## Densities of states near the Fermi level of crystals that contain nickel

For 8 crystals that contain nickel we calculated the densities of states near the Fermi level with optB88-vdW, using SIESTA, and collected the results in the table below. The atomic positions and cell shapes were taken from a prior relaxation with PBEsol. No calculation went into the mean atomic mass. It is derived from the formula of each crystal.

```
crystal,mean atomic mass (u),DOS within 0.2 eV of the Fermi level (states/eV per atom)
CoNiPt (P3m1),104.24,1.17
Ni3Cu3Sn2 (Amm2),75.52,0.51
CoNiPd (P3m1),74.68,1.20
AlNi2Cu4Pt (R-3m),74.20,0.49
LuNiC2 (Amm2),64.42,0.28
CoNiMo2Si2 (R-3m),60.95,0.65
Ni3IrSi4 (R3),60.08,0.27
SrZrNi4P4 (C2/m),53.75,0.33
```

The density of states near the Fermi level ranges from 0.27 states/eV per atom for Ni3IrSi4 to 1.20 states/eV per atom for CoNiPd. Across the table, a higher density of states near the Fermi level tends to go with a higher mean atomic mass. Compare CoNiMo2Si2 with AlNi2Cu4Pt. Although CoNiMo2Si2 has the higher density of states near the Fermi level (0.65 states/eV per atom, against 0.49 states/eV per atom), its mean atomic mass of 60.95 u is lower than the 74.20 u of AlNi2Cu4Pt. The mean density of states near the Fermi level is 1.01 states/eV per atom among the 3 crystals that contain cobalt and 0.38 states/eV per atom among the others.